Calculated volume per atom, effective hole mass and minimum optical phonon frequency of crystals of four elements

Calculations with r2SCAN in the unnamed plane-wave code gave the volume per atom, effective hole mass and minimum optical phonon frequency of 9 crystals of four elements, which are listed here.

| crystal | structure | volume per atom (Å³) | hole mass (mₑ) | min. optical phonon at Γ (cm⁻¹) |
|---|---|---|---|---|
| Zr2TiSiO8 | Cmmm | 10.920 | 2.0 | −152 |
| Lu2Si3N4O3 | P-42_1m | 11.425 | 1.5 | 60 |
| Ba2HfTiO6 | P4/mmm | 13.695 | 1.3 | −291 |
| AlInB2P4 | Amm2 | 16.860 | 0.3 | 65 |
| Al2CuAsS2 | I-4m2 | 19.792 | 0.6 | 81 |
| ZnCd3Se2S2 | Cmm2 | 25.448 | 0.3 | 47 |
| CdSnPb2Se4 | R3m | 27.232 | 0.3 | 35 |
| CdPbTeSe | R3m | 28.653 | 0.5 | 45 |
| Al3Ga2InSb6 | Pm | 30.153 | 0.1 | 38 |

Where the effective hole mass is larger, the volume per atom is usually smaller. The tendency does not hold for CdPbTeSe and AlInB2P4. The effective hole mass of CdPbTeSe is larger, 0.5 mₑ against 0.3 mₑ, but its volume per atom, 28.653 Å³, is larger than that of AlInB2P4, 16.860 Å³. At 30.153 Å³, the volume per atom of Al3Ga2InSb6 is the largest in the set. That of Zr2TiSiO8, 10.920 Å³, is the smallest. In the table of phonon frequencies, a negative value represents an imaginary frequency, which indicates that the structure is not stable in this form.